## Vanadium-doped crystals: computed distance to the site's neighbours and change in volume per atom

Below you find the distance to the site's neighbours and change in volume per atom for 7 vanadium-doped crystals. The numbers are calculated values. We used PBEsol in the unnamed code.

| crystal | crystal structure | defect | mean distance to neighbours (Å) | change in volume (%) |
|---|---|---|---|---|
| W3MoO12 | P4 | V-doped, cell of 32 atoms | 1.826 | 1.86 |
| Au5Sn | R32 | V-doped, cell of 24 atoms | 2.894 | -0.53 |
| Pd | fcc | V-doped, cell of 27 atoms | 2.691 | -0.54 |
| Ti2Rh | I4/mmm | V-doped, cell of 27 atoms | 2.845 | -0.74 |
| TiAl2 | I4_1/amd | V-doped, cell of 24 atoms | 2.787 | -1.06 |
| Ta5NbN6 | Pm | V-doped, cell of 24 atoms | 1.952 | -1.18 |
| TaIrO4 | Pmn2_1 | V-doped, cell of 24 atoms | 2.021 | -1.86 |

The largest distance to the site's neighbours belongs to V-doped Au5Sn (2.894 Å). The smallest distance to the site's neighbours belongs to V-doped W3MoO12 (1.826 Å). The distance to the site's neighbours and the change in volume per atom do not follow each other in any clear way in this set.